### Calculated bulk modulus, density, shear modulus and mean nearest-neighbour distance, crystals that contain tin

We calculate bulk modulus, density, shear modulus and mean nearest-neighbour distance for 6 crystals that contain tin with PBEsol, running VASP 6.6.1, and list the results below.

```
crystal      structure  bulk modulus (GPa)  density (g/cm³)  shear modulus (GPa)  mean nearest-neighbour distance (Å)
Mg4TiSnO8        F-43m               156.1            4.262                75.87                                1.947
AlSnS2F         P4/mmm                94.8            4.544                60.04                                2.293
Ba2TaSnO6       P4/mmm               134.8            7.673                80.72                                2.209
ScNi2Sn        Heusler               143.8            7.920                57.69                                2.675
InCu2Sn          P-6m2                91.3            8.248                32.25                                2.587
Hf4Ni4Ge3Sn      P-43m               153.4           10.660                88.56                                2.518
```

The mean nearest-neighbour distance and the density tend to rise together here: a larger mean nearest-neighbour distance usually comes with a higher density. Not every pair follows the pattern. For ScNi2Sn and Hf4Ni4Ge3Sn, the mean nearest-neighbour distances are 2.675 Å and 2.518 Å, so ScNi2Sn has the larger mean nearest-neighbour distance, yet the densities are 7.920 g/cm³ and 10.660 g/cm³, and the density of ScNi2Sn is the lower one. For the density, Hf4Ni4Ge3Sn leads the table with 10.660 g/cm³, and Mg4TiSnO8 comes last with 4.262 g/cm³.